Data on elastic constant C12 and volume per atom for crystals of two elements

This table gives the elastic constant C12 and volume per atom of 13 crystals of two elements. Every value was computed with EAM using LAMMPS.

```
crystal   structure  C12 (GPa)  volume per atom (Å³)
FeCu         P4/mmm      44.53                11.988
Co2Ag     CdI2 type     117.92                13.355
Mg3Ag13        P4mm      82.53                17.907
Fe5Cu3         R-3m      95.39                11.890
Ag4Au          R-3m      91.26                16.966
Pt5Mo         P-62m     227.96                15.358
CuAg      CsCl type     117.25                14.788
FeCo3    Cu3Au type     148.97                11.263
Ni2Mo      P6_3/mmc     113.74                12.782
Co7Cu        P4/mmm      78.27                11.242
FePt5         P-3m1     223.76                14.313
NiAg           P3m1      97.23                14.485
Mg7Ta         Fm-3m      42.59                21.874
```

Among all entries, Mg7Ta shows the largest volume per atom (21.874 Å³) and Co7Cu the smallest (11.242 Å³). Here, volume per atom and elastic constant C12 show no consistent connection.